The following table holds calculated values. It gives the lattice parameters a for 9 crystals with the rock-salt structure. The calculations used PBEsol in VASP. Unlike the other columns, the mean atomic mass does not come from the calculations. It is read off the formula.

| crystal | a (Å) | mean atomic mass (u) |
|---|---|---|
| SiC | 4.037 | 20.0 |
| AlRu | 4.932 | 64.0 |
| SnO | 5.035 | 67.4 |
| NaCl | 5.605 | 29.2 |
| LaP | 5.978 | 84.9 |
| YTe | 6.081 | 108.3 |
| LaAs | 6.111 | 106.9 |
| LaSb | 6.452 | 130.3 |
| LaBi | 6.552 | 173.9 |

The lattice parameter a ranges from 4.037 Å for SiC to 6.552 Å for LaBi. As a rule, a larger lattice parameter a goes with a higher mean atomic mass in this table. NaCl and AlRu form an exception. NaCl has the larger lattice parameter a of the two, with 5.605 Å against 4.932 Å. Its mean atomic mass, however, is lower, with 29.2 u against 64.0 u. The mean lattice parameter a is 6.273 Å for the 4 crystals that contain lanthanum. It is 5.138 Å for all other crystals. Going down the group in LaP 5.978 Å, LaAs 6.111 Å, LaSb 6.452 Å, LaBi 6.552 Å, the lattice parameter a increases step by step.